Each of the 7 films with (100) faces that contain tin in the table was calculated with LDA in GPAW, and the columns give the resulting ionisation energy and band gap.

| crystal | crystal structure | film | ionisation energy (eV) | band gap (eV) |
|---|---|---|---|---|
| TiSnO4(100) | I-4m2 | 3.8 Å | 8.04 | 3.0 |
| SnSiO4(100) | P-42_1m | 8.9 Å | 7.90 | 2.0 |
| HfSnO4(100) | Cmmm | 10.1 Å | 7.59 | 1.3 |
| Sr2TiSnO6(100) | I4/m | 5.5 Å | 5.82 | 3.1 |
| Si2Ge2SnC(100) | Imm2 | 3.8 Å | 5.15 | 0.8 |
| Si2GeSn(100) | Pmma | 4.0 Å, H-capped | 4.80 | 1.1 |
| SiSn(100) | Pmma | 8.3 Å, H-capped | 4.64 | 1.0 |

Most crystals with a higher ionisation energy also show a larger band gap, although the pattern is not strict. The tendency does not hold for SnSiO4(100) and Sr2TiSnO6(100). With 7.90 eV against 5.82 eV, SnSiO4(100) leads in ionisation energy, while its band gap of 2.0 eV is smaller than the 3.1 eV of Sr2TiSnO6(100). For the 4 crystals that contain oxygen, the mean band gap comes to 2.4 eV. The remaining crystals average 1.0 eV. The largest band gap in the table belongs to Sr2TiSnO6(100) (3.1 eV), the smallest to Si2Ge2SnC(100) (0.8 eV).